Comparing static permittivity, lattice parameter a and formation energy among crystals of space group P2_1/m that contain oxygen

For 17 crystals of space group P2_1/m that contain oxygen, we collect here the static permittivity, lattice parameter a and formation energy as calculated with PBEsol using VASP.

\begin{tabular}{lrrr}
\hline
crystal & static relative permittivity & a (Å) & formation energy (eV/atom) \\
\hline
KClO3 & 5.10 & 4.6257 & -0.8529 \\
RbClO3 & 4.84 & 4.8733 & -0.8536 \\
CsClO3 & 4.96 & 5.1745 & -0.8649 \\
KIO3 & 7.15 & 4.3176 & -1.0680 \\
GeSO3 & 9.57 & 4.4971 & -1.1829 \\
PbSO3 & 33.13 & 4.4744 & -1.3948 \\
Li2H4BrClO2 & 9.92 & 5.4546 & -1.3984 \\
MgGeO2 & 10.48 & 4.7111 & -1.8272 \\
BaSeO3 & 10.60 & 4.6455 & -2.0021 \\
SrSO3 & 9.32 & 4.4023 & -2.3078 \\
BaSO3 & 8.98 & 4.6158 & -2.3180 \\
TiSnO3 & 26.92 & 6.1269 & -2.4048 \\
LaAlO3 & 14.76 & 5.6197 & -3.3435 \\
LaScO3 & 15.43 & 6.1101 & -3.5560 \\
LaYO3 & 20.84 & 5.8577 & -3.5766 \\
LuScO3 & 19.27 & 5.6708 & -3.6567 \\
LuYO3 & 18.83 & 5.7043 & -3.7055 \\
\hline
\end{tabular}

In this set the formation energy and the static permittivity pull in opposite directions: where the formation energy is higher, the static permittivity is mostly lower. Still, there are departures from the trend, such as PbSO3 and LaAlO3. Here PbSO3 has the higher formation energy, at -1.3948 eV/atom against -3.3435 eV/atom, while its static permittivity is higher, at 33.13 against 14.76.